Comparing electron affinity, ionisation energy and band gap in films with (0001) faces

The table below collects the electron affinity, ionisation energy and band gap for 13 films with (0001) faces, computed with r2SCAN in VASP 6.6.1. Before any of these calculations, the crystal structures had been relaxed with PBEsol, which is another method.

\begin{tabular}{lrrrrr}
\hline
crystal & crystal structure & film & electron affinity (eV) & ionisation energy (eV) & band gap (eV) \\
\hline
Lu2O3(0001) & P-3m1 & 16.9 Å & 2.16 & 6.96 & 4.796 \\
Sc2O3(0001) & R-3c & 9.4 Å & 3.81 & 8.46 & 4.646 \\
SiO2(0001) & P3\_121 & 9.1 Å & 4.40 & 8.73 & 4.325 \\
Al2O3(0001) & P3\_121 & 5.5 Å & 3.03 & 7.18 & 4.145 \\
MgGeO3(0001) & R-3 & 4.6 Å & 1.32 & 5.29 & 3.975 \\
TiZnO3(0001) & R-3 & 9.2 Å & 3.19 & 6.74 & 3.551 \\
GeO2(0001) & P3\_221 & 7.6 Å & 5.29 & 8.65 & 3.354 \\
Al2S3(0001) & R-3c & 5.4 Å & 3.80 & 6.19 & 2.392 \\
In2O3(0001) & R-3c & 9.7 Å & 4.87 & 6.81 & 1.937 \\
B6As(0001) & R-3m & 7.9 Å & 4.21 & 5.70 & 1.487 \\
Na3Sb(0001) & P6\_3/mmc & 9.5 Å & 1.84 & 2.91 & 1.070 \\
Na3P(0001) & P6\_3/mmc & 13.2 Å & 1.77 & 2.68 & 0.915 \\
CaPb2Sb2(0001) & – & 8 Å, Pb at the surface & 3.06 & 3.22 & 0.160 \\
\hline
\end{tabular}

If we look down the electron affinity column, GeO2(0001) has the largest electron affinity, 5.29 eV, while MgGeO3(0001) has the smallest electron affinity, 1.32 eV. On the whole, ionisation energy and electron affinity go up together, in the sense that crystals whose ionisation energy is higher mostly have a larger electron affinity. Not every pair fits. With 7.18 eV, Al2O3(0001) has a higher ionisation energy than B6As(0001) (5.70 eV), and still its electron affinity of 3.03 eV is smaller than that of B6As(0001), 4.21 eV. In ionisation energy, TiZnO3(0001) and In2O3(0001) are almost level, 6.74 eV against 6.81 eV. In electron affinity they are clearly apart, 3.19 eV against 4.87 eV.